The following table holds the Young's modulus, lattice parameter a, elastic constant C12 and elastic constant C13 of 11 crystals of space group P-4m2. The values come from calculations in CP2K 2026.2 with PBE+D3(BJ).

\begin{tabular}{lrrrr}
\hline
crystal & Young's modulus (GPa) & a (Å) & C12 (GPa) & C13 (GPa) \\
\hline
GaAlN2 & 279.17 & 3.15 & 49.77 & 144.98 \\
In2PN & 91.09 & 3.87 & 44.47 & 71.44 \\
AlInP2 & 99.28 & 4.01 & 32.92 & 58.54 \\
AlBAs2 & 155.53 & 3.65 & 21.62 & 57.97 \\
InBAs2 & 105.73 & 3.75 & 33.40 & 53.37 \\
CdHgS2 & 40.42 & 4.18 & 37.59 & 52.50 \\
Cd6SeS5 & 42.16 & 4.19 & 37.01 & 51.97 \\
AlInAs2 & 83.26 & 4.16 & 27.07 & 48.54 \\
AlInB2Sb4 & 88.51 & 4.04 & 38.33 & 47.62 \\
Ga2SbP & 97.82 & 4.10 & 20.47 & 43.31 \\
CdHgTeS & 28.06 & 4.42 & 30.08 & 42.35 \\
\hline
\end{tabular}

In most cases, a larger lattice parameter a goes with a lower Young's modulus. AlInP2 and In2PN depart from this tendency. The lattice parameter a of AlInP2 is larger (4.01 Å against 3.87 Å), but its Young's modulus is higher (99.28 GPa against 91.09 GPa).